Calculated transverse speed of sound and bulk modulus of crystals of four elements

For this report, the transverse speed of sound and bulk modulus of 12 crystals of four elements were calculated with PET-OMat-S using UPET 0.3.1, and the results are collected in the following table. It should be said that the mean atomic mass does not come from the calculations but simply from the formula of each crystal.

```
crystal,structure,transverse speed of sound (km/s),bulk modulus (GPa),mean atomic mass (u)
Pd4Ge2SnPb,P2_1,1.82,102.30,112.11
MgAu2SiS4,Pmn2_1,1.26,12.17,71.82
Mn3Fe6SiGe2,Immm,3.62,254.21,56.10
Ge4TeSe2S5,Cm,1.44,44.48,61.36
HgPbTeSe,P3m1,0.68,29.98,153.59
Al8FeRuOs2,Pm,3.31,159.92,62.77
CdNiSi2O6,C2/c,3.37,96.32,32.33
ScAl2Ga2N5,C2/m,5.01,217.66,30.84
Nb3Co6CuW3,Cm,2.94,219.21,95.95
NbV5CoRh,Pmm2,3.42,202.94,63.68
Fe3CoNi4B4,Amm2,3.73,233.86,42.04
Hf2Nb2CN3,Pm,3.70,254.58,74.60
```

The transverse speed of sound and the bulk modulus appear to be linked, since a higher transverse speed of sound generally comes with a higher bulk modulus in this set. When ScAl2Ga2N5 and Mn3Fe6SiGe2 are compared, the tendency is reversed: ScAl2Ga2N5 has the higher transverse speed of sound, 5.01 km/s against 3.62 km/s, yet its bulk modulus is lower, 217.66 GPa against 254.21 GPa.

Another case that goes against the trend involves CdNiSi2O6 and Nb3Co6CuW3, where the transverse speed of sound of CdNiSi2O6 (3.37 km/s) is higher than that of Nb3Co6CuW3 (2.94 km/s), while the bulk modulus of CdNiSi2O6, at 96.32 GPa, is lower than that of Nb3Co6CuW3, at 219.21 GPa. At 5.01 km/s, the transverse speed of sound of ScAl2Ga2N5 is the highest in the table, whereas HgPbTeSe has the lowest transverse speed of sound, with 0.68 km/s. Whether all of these crystals can be made is not something these calculations can show, and some of them are purely hypothetical.